**Crystals that contain strontium compared by density and mean nearest-neighbour distance**

Listed below are 16 crystals that contain strontium, each with its density and mean nearest-neighbour distance, all calculated with PET-OMAD-S+D3(BJ) as implemented in UPET. Calculations such as these do not indicate whether all of the crystals can be made. Certain of them exist solely on paper.

| crystal | density (g/cm³) | mean nearest-neighbour distance (Å) |
|---|---|---|
| SrRu2O6 (P-31m) | 5.42 | 1.9855 |
| SrTiO3 (R-3) | 4.82 | 1.9886 |
| Sr2VIrO6 (I4/m) | 7.55 | 2.0174 |
| Sr2HfTiO6 (Amm2) | 6.52 | 2.0589 |
| Sr6ZnRu2O12 (C2/m) | 5.90 | 2.0755 |
| Sr2HfTiO6 (I4/m) | 6.70 | 2.0802 |
| BaSrZnMoO6 (F-43m) | 6.40 | 2.1039 |
| Sr2ZrTiO6 (P4/mmm) | 5.38 | 2.1251 |
| BaSrZrTiO6 (Pmm2) | 5.88 | 2.1294 |
| BaSr2Sn3O9 (P4/mmm) | 6.75 | 2.1889 |
| NaSrHfBiO6 (F-43m) | 7.25 | 2.2018 |
| BaSrHf2O6 (Fm-3m) | 8.15 | 2.2209 |
| BaSrZr2O6 (Fm-3m) | 5.93 | 2.2366 |
| Sr3SbN (Pm-3m) | 5.13 | 2.7352 |
| Sr2Ca2AsPBr2 (I4/mmm) | 4.08 | 2.9504 |
| SrCaAsBr (P4/mmm) | 4.34 | 2.9933 |

Within this set, the largest mean nearest-neighbour distance belongs to SrCaAsBr (2.9933 Å), while the smallest mean nearest-neighbour distance is found for SrRu2O6 (1.9855 Å). The table offers no clear connection between the mean nearest-neighbour distance of a crystal and its density. Although the mean nearest-neighbour distance of SrTiO3 (1.9886 Å) is close to that of Sr2VIrO6 (2.0174 Å), their density differs markedly: 4.82 g/cm³ against 7.55 g/cm³.